## Calculated minimum direct gap and lattice parameter a of crystals with the cubic perovskite structure

For 10 crystals with the cubic perovskite structure, the minimum direct gap and lattice parameter a were calculated with PBE+D3(BJ) using CP2K 2026.2, and the results are given below.

| crystal | minimum direct gap (eV) | a (Å) |
|---|---|---|
| CsPbI3 | 1.07 | 6.3390 |
| CsPbBr3 | 1.54 | 5.9576 |
| CsPbCl3 | 1.99 | 5.7007 |
| CsPbF3 | 2.82 | 4.8950 |
| CsCaH3 | 3.17 | 4.5766 |
| CsCaF3 | 7.04 | 4.5613 |
| CsMgF3 | 6.82 | 4.2288 |
| RbMgF3 | 7.30 | 4.0996 |
| NaMgF3 | 6.47 | 3.9247 |
| LaAlO3 | 3.48 | 3.7910 |

The largest lattice parameter a in the table belongs to CsPbI3 (6.3390 Å), the smallest to LaAlO3 (3.7910 Å). Crystals with a larger minimum direct gap mostly have a smaller lattice parameter a, though not without exception. Compare CsCaF3 and LaAlO3: the minimum direct gap is 7.04 eV for CsCaF3 and 3.48 eV for LaAlO3, yet the lattice parameter a of CsCaF3, 4.5613 Å, is larger than that of LaAlO3, 3.7910 Å. In the series CsPbF3 4.8950 Å, CsPbCl3 5.7007 Å, CsPbBr3 5.9576 Å, CsPbI3 6.3390 Å, one element moves down its group, and the lattice parameter a rises at each step.